**Mean nearest-neighbour distance and density across crystals that contain silicon**

Take 11 crystals that contain silicon. Their mean nearest-neighbour distance and density were worked out with PET-MAD-S 1.6 in UPET 0.3.1, and that is what the table shows. We didn't calculate the mean atomic mass. You can read it off the chemical formula.

```
crystal       structure  mean atomic mass (u)  mean nearest-neighbour distance (Å)  density (g/cm³)
SiPbC2              R3m                    65                               1.9757            7.591
MoSiGe           P3_212                    66                               2.5972            7.714
Cu2HgSiTe3Se         Cm                   102                               2.4904            6.366
MgSiN2           Pna2_1                    20                               1.8231            3.145
SiPbO4              I-4                    50                               1.7020            4.621
ZrSiGe2O8          Immm                    33                               1.8471            5.511
Mo2Si             P-62m                    73                               2.5276            8.360
MgSiO3             Pnma                    20                               1.8342            4.104
SiO2             C222_1                    20                               1.6082            2.242
Ti4Si3Ge           Pmmm                    44                               2.6040            4.868
Si7Ge3               Cm                    41                               2.3681            3.297
```

Looking across the table, a larger mean nearest-neighbour distance tends to come with a higher density. An exception is Ti4Si3Ge: its mean nearest-neighbour distance is larger than that of SiPbC2 (2.6040 Å against 1.9757 Å), yet its density is lower (4.868 g/cm³ against 7.591 g/cm³). Comparing Si7Ge3 with SiPbO4 gives another case that breaks the pattern, since Si7Ge3 has the larger mean nearest-neighbour distance, 2.3681 Å compared with 1.7020 Å, and yet its density of 3.297 g/cm³ is lower than the 4.621 g/cm³ of SiPbO4.